## Calculated band gap and formation energy for crystals that contain selenium

We ran r2SCAN calculations in VASP for 8 crystals that contain selenium, and the table shows the resulting band gap and formation energy. Mean atomic masses are taken from the formulas and are not part of the calculated output.

<table>
<tr><th>crystal</th><th>structure</th><th>mean atomic mass (u)</th><th>band gap (eV)</th><th>formation energy (eV/atom)</th></tr>
<tr><td>NiWSe4</td><td>P2/c</td><td>93</td><td>0.0</td><td>-0.22</td></tr>
<tr><td>AlGaIn2Se4</td><td>I222</td><td>80</td><td>0.0</td><td>-0.42</td></tr>
<tr><td>Hg2TeSe</td><td>P3m1</td><td>152</td><td>0.0</td><td>-0.20</td></tr>
<tr><td>Y4Sb2Se3</td><td>P-43m</td><td>93</td><td>0.2</td><td>-1.22</td></tr>
<tr><td>Cs2PbSe3</td><td>C2/m</td><td>118</td><td>1.3</td><td>-0.95</td></tr>
<tr><td>Ba5Se4S</td><td>Immm</td><td>103</td><td>2.4</td><td>-2.39</td></tr>
<tr><td>MgSe</td><td>rock salt</td><td>52</td><td>2.4</td><td>-1.46</td></tr>
<tr><td>Na3BSe2S</td><td>Cc</td><td>39</td><td>2.6</td><td>-1.03</td></tr>
</table>

The band gap mostly runs against the formation energy: when the formation energy is higher, the band gap is usually smaller. An example that goes the other way: the formation energy of Na3BSe2S (-1.03 eV/atom) is higher than that of Ba5Se4S (-2.39 eV/atom), and still Na3BSe2S has a larger band gap, 2.6 eV compared with 2.4 eV.